**Survey of lattice parameter c, mean nearest-neighbour distance and density across crystals of space group I-42d that contain sulfur**

We consider 13 crystals of space group I-42d that contain sulfur. Their lattice parameter c, mean nearest-neighbour distance and density were computed in SIESTA 5.4.2 at the PBEsol level and are listed below. The mean atomic mass is not a result of the calculations. It follows directly from the formula.

| crystal | c (Å) | mean nearest-neighbour distance (Å) | mean atomic mass (u) | density (g/cm³) |
|---|---|---|---|---|
| LiBS2 | 8.0810 | 2.0638 | 20.5 | 2.30 |
| WS2 | 9.4141 | 2.2651 | 82.7 | 6.59 |
| LiAlS2 | 10.1839 | 2.3128 | 24.5 | 2.05 |
| ScCuS2 | 11.3719 | 2.3400 | 43.2 | 3.50 |
| CuInS2 | 11.1519 | 2.3492 | 60.6 | 4.75 |
| GaAuS2 | 10.7019 | 2.3574 | 82.7 | 6.48 |
| CuBiS2 | 11.3612 | 2.4114 | 84.2 | 5.80 |
| SnS2 | 10.4172 | 2.4388 | 60.9 | 3.78 |
| MgCdS2 | 11.5612 | 2.4720 | 50.2 | 3.52 |
| Mg2SeS | 11.6827 | 2.5013 | 39.9 | 2.67 |
| InAgS2 | 11.4087 | 2.5025 | 71.7 | 4.90 |
| LiYS2 | 12.1854 | 2.5048 | 40.0 | 2.67 |
| Hg2SeS | 11.9601 | 2.5581 | 128.1 | 8.00 |

The mean nearest-neighbour distance and the lattice parameter c tend to rise together. Where the mean nearest-neighbour distance is larger, the lattice parameter c is mostly larger too. Not every pair follows this. SnS2 has a mean nearest-neighbour distance of 2.4388 Å, and ScCuS2 one of 2.3400 Å. The lattice parameter c of SnS2 is smaller, however, at 10.4172 Å compared with 11.3719 Å. Among these crystals, the mean nearest-neighbour distance of Hg2SeS is largest, namely 2.5581 Å. That of LiBS2 is smallest, namely 2.0638 Å.